**The formation energy and mean nearest-neighbour distance of selected crystals of three elements, as calculated**

This data set lists the formation energy and mean nearest-neighbour distance of 11 crystals of three elements, all calculated with r2SCAN in VASP.

```
crystal       structure  formation energy (eV/atom)  mean nearest-neighbour distance (Å)
Na2MgPb        P6_3/mmc                     -0.2519                                3.131
Al2GaBi3           Imm2                     -0.0054                                2.752
Ta2NbSb            Ama2                     -0.2217                                2.713
W3Mo2Si10          Fmmm                     -0.3682                                2.586
VWSi       half-Heusler                      0.5183                                2.549
GaInAs2              Cm                     -0.4056                                2.512
Co2CuS4          spinel                     -0.5340                                2.242
ZrWN2               P-6                     -1.1699                                2.101
ZrTiO4             R-3m                     -3.4044                                2.098
ZnSn2O3            Cmm2                     -1.3186                                2.071
Hf3WO8             C2/m                     -3.2906                                2.041
```

Of all entries, VWSi has the highest formation energy, at 0.5183 eV/atom, while ZrTiO4 has the lowest formation energy, at -3.4044 eV/atom. As a rule, though not without exceptions, the crystals whose mean nearest-neighbour distance is larger are also those whose formation energy is higher. One departure from this trend is Na2MgPb: its mean nearest-neighbour distance of 3.131 Å is larger than that of VWSi (2.549 Å), yet its formation energy, -0.2519 eV/atom, is lower than the 0.5183 eV/atom of VWSi. Splitting the table into the 3 crystals that contain oxygen and all others gives mean formation energies of -2.6712 eV/atom and -0.3048 eV/atom, respectively.